Here are the bulk modulus and Young's modulus I got for 11 crystals of space group Imma. All values were calculated in VASP with PBE.

| crystal | bulk modulus (GPa) | Young's modulus (GPa) |
|---|---|---|
| TaW | 245.56 | 240.17 |
| MgZnSiO4 | 178.59 | 235.17 |
| MgGa2O4 | 169.65 | 228.17 |
| MgZnGeO4 | 162.61 | 206.00 |
| MgZnSnO4 | 145.23 | 149.53 |
| Mg2SnO4 | 130.83 | 173.73 |
| CsAlSO | 53.02 | 68.03 |
| BaSrCl2F2 | 42.87 | 48.66 |
| HfSnS4 | 38.39 | 60.02 |
| SnSeS | 34.15 | 53.72 |
| AlGaH6 | 32.48 | 68.72 |

In terms of Young's modulus, TaW was at the top with 240.17 GPa and BaSrCl2F2 at the bottom with 48.66 GPa. Crystals with a higher Young's modulus mostly had a higher bulk modulus as well. One exception was AlGaH6: its Young's modulus was higher than that of BaSrCl2F2 (68.72 GPa against 48.66 GPa), yet its bulk modulus was lower (32.48 GPa against 42.87 GPa). Taking only the 5 crystals that contain magnesium, I got a mean Young's modulus of 198.52 GPa. The others gave a mean of 89.89 GPa. With only one element replaced by the next one down its group, the Young's modulus went down each time (MgZnSiO4 235.17 GPa, MgZnGeO4 206.00 GPa, MgZnSnO4 149.53 GPa). Whether all of these crystals can be made was not something the calculations could show, and a few exist only on paper.